Calculations with r2SCAN+D3(BJ)-ATM in the unnamed code gave band gaps for 11 crystals that contain gallium. The table collects the results. Before these calculations, all structures were relaxed with PBE+D3(BJ). Unlike the other columns, the mean atomic mass follows directly from the formula. Whether these crystals can all be made is not shown by such calculations. Some are purely hypothetical.

| crystal | band gap (eV) | mean atomic mass (u) |
|---|---|---|
| Li3Al2GaS6 (C2) | 2.46 | 28 |
| Li3AlGa2S6 (C2) | 2.09 | 32 |
| LiGaS2 (P-4m2) | 1.83 | 35 |
| Ga8Se5S3 (P3m1) | 1.32 | 66 |
| GaInSeS (P3m1) | 0.96 | 74 |
| Al2GaIn9Te3Se9 (P31m) | 0.93 | 94 |
| GaInSe2 (Pm) | 0.91 | 86 |
| GaTlSeS (P3m1) | 0.24 | 96 |
| GaAgSeS (P3m1) | 0.00 | 72 |
| GaCuSeS (P3m1) | 0.00 | 61 |
| GaSbTe3 (C2/m) | 0.00 | 115 |

Split the table by whether the crystals contain lithium. The 3 that do have a mean band gap of 2.13 eV. The others have a mean of 0.55 eV. The band gap and the mean atomic mass tend to move in opposite directions in this table. Compare Al2GaIn9Te3Se9 with GaCuSeS. The band gap of Al2GaIn9Te3Se9 is larger: 0.93 eV against 0.00 eV. The mean atomic mass of Al2GaIn9Te3Se9 is higher: 94 u against 61 u. The comparison of GaInSe2 with GaAgSeS gives one more exception. The band gap is 0.91 eV for GaInSe2 and 0.00 eV for GaAgSeS, so GaInSe2 has the larger value. The mean atomic mass is 86 u for GaInSe2 and 72 u for GaAgSeS, which makes it higher for GaInSe2.